A table of ionisation energy, minimum direct gap and electron affinity for films that contain cadmium

We calculated the ionisation energy, minimum direct gap and electron affinity for 6 films that contain cadmium and collected the results in the table below. The method was PW91, and the program was PySCF. All structures had been relaxed with PBEsol before we ran the calculations described here.

\begin{tabular}{lrrrrr}
\hline
crystal & crystal structure & film & ionisation energy (eV) & minimum direct gap (eV) & electron affinity (eV) \\
\hline
CdPbSe2(11-20) & R-3m & 8.3 Å & 4.9 & 1.44 & 3.8 \\
CdS(110) & zinc blende & 12.4 Å & 6.0 & 1.57 & 4.4 \\
CdHgTeS(11-20) & R3m & 8.7 Å & 5.3 & 1.04 & 4.3 \\
CdSe(110) & – & 9 Å, Se at the surface & 5.7 & 1.48 & 4.2 \\
Cd2TeSe(110) & – & 9 Å, Te at the surface & 5.2 & 1.36 & 3.8 \\
Cd2SeS(110) & – & 9 Å, S at the surface & 5.8 & 1.46 & 4.4 \\
\hline
\end{tabular}

When we sorted the crystals by electron affinity, the ionisation energy mostly rose along with it: where the electron affinity was larger, the ionisation energy was usually higher too. The trend breaks for CdHgTeS(11-20) and CdSe(110). Although the electron affinity of CdHgTeS(11-20) is larger (4.3 eV, compared with 4.2 eV for CdSe(110)), the ionisation energy of CdHgTeS(11-20) is lower (5.3 eV, compared with 5.7 eV).